Results for films with (001) faces: minimum direct gap, ionisation energy and electron affinity

In this table you will find 12 films with (001) faces. I computed their minimum direct gap, ionisation energy and electron affinity with LDA, running VASP. The crystal structures had been relaxed beforehand with a different method, PBEsol.

```
crystal,crystal structure,film,minimum direct gap (eV),ionisation energy (eV),electron affinity (eV)
PbF2(001),–,"8 Å, Pb at the surface",4.46,6.728,2.43
ScN(001),rock salt,4.5 Å,0.32,3.636,3.31
SiGe(001),Pmma,"5.5 Å, H-capped",1.75,5.317,3.56
Na4SnS4(001),P-42_1c,3.5 Å,2.15,5.835,3.71
Si(001),diamond,"9.5 Å, H-capped",1.17,5.189,4.02
PbI2(001),rutile,9.5 Å,2.14,6.188,4.11
TaAlO4(001),–,"10 Å, O at the surface",2.90,7.125,4.22
NaVO3(001),C2/c,11.1 Å,2.90,7.150,4.25
LiGaO2(001),I4_1/amd,8.5 Å,2.05,5.907,4.48
Ir2SbAsS2(001),P2_1,17.7 Å,0.55,5.196,4.81
NaAsF6(001),Fm-3m,12.1 Å,4.93,9.989,5.07
TiO2(001),I4_1/amd,9.6 Å,1.74,6.561,5.19
```

At one end of the range in minimum direct gap stands NaAsF6(001) with 4.93 eV, at the other ScN(001) with 0.32 eV. If I compare two crystals from the table, the one with the larger minimum direct gap more often than not has the higher ionisation energy. Not every pair fits. For Na4SnS4(001) and TiO2(001) the minimum direct gap is 2.15 eV and 1.74 eV, the ionisation energy 5.835 eV and 6.561 eV, so Na4SnS4(001) has the lower ionisation energy in spite of its larger minimum direct gap. Among the 3 crystals that contain sodium, the minimum direct gap averages 3.33 eV. Among the others it averages 1.90 eV.